## Sheets that contain sulfur: band gap and interlayer binding energy

The following table presents calculated values of the band gap and interlayer binding energy for 7 sheets that contain sulfur. The calculations were performed in CP2K with LDA.

| crystal | form | band gap (eV) | binding energy of the two layers (J/m²) |
|---|---|---|---|
| GeSb2S4 | parallel, S over a deeper S | 0.000 | 0.3070 |
| ZrS2 | turned 180°, S over a deeper S | 0.859 | 0.2574 |
| ScGaS3 | turned 180°, S over a deeper S | 0.000 | 0.2474 |
| SnS2 | parallel, S over Sn | 1.183 | 0.1867 |
| MoS2 | turned 180°, S over S | 1.534 | 0.1866 |
| In2SeS | turned 180°, S over Se | 1.247 | 0.0772 |
| Ga2SeS | parallel, Se over S | 1.811 | 0.0764 |

As a general tendency, rather than a rule, the crystals with a higher interlayer binding energy are those with a smaller band gap. ZrS2 departs from this tendency: its interlayer binding energy is higher than that of ScGaS3 (0.2574 J/m² against 0.2474 J/m²), yet its band gap is larger (0.859 eV against 0.000 eV).